**Computed ionisation energy and band gap in films that contain aluminium**

Each of the 12 films that contain aluminium below was calculated with PBEsol in SIESTA 5.4.2, and the table gives the resulting ionisation energy and band gap. Before these calculations, the structures had been relaxed with r2SCAN.

| crystal | crystal structure | film | ionisation energy (eV) | band gap (eV) |
|---|---|---|---|---|
| AlN(110) | zinc blende | 6.2 Å | 5.73 | 2.57 |
| AlGaAsP(010) | Cm | 5.9 Å | 5.29 | 0.39 |
| AlGa3InP5(11-20) | R3m | 7.8 Å | 5.28 | 1.26 |
| Ga3AlAs4(11-20) | P3m1 | 8.0 Å | 5.26 | 1.52 |
| InAlN2(11-20) | R3m | 6.6 Å | 5.18 | 1.04 |
| Al2In2P3N(11-20) | P3m1 | 9.6 Å | 5.17 | 0.84 |
| AlGaInAs3(11-20) | P3m1 | 6.2 Å | 5.14 | 0.44 |
| Al2CO(11-20) | P-6m2 | 8.6 Å | 5.10 | 2.32 |
| AlInSbP(11-20) | R3m | 6.4 Å | 5.03 | 0.42 |
| Al2SbP(11-20) | P3m1 | 10.2 Å | 4.82 | 0.99 |
| ScAlN2(010) | Cm | 5.1 Å | 4.19 | 2.06 |
| Sc2AlIn3N6(010) | C2/m | 14.4 Å | 3.68 | 0.44 |

There is no clear connection here between the band gap and the ionisation energy. Of the crystals in the table, AlN(110) has the highest ionisation energy, 5.73 eV, and Sc2AlIn3N6(010) the lowest, 3.68 eV.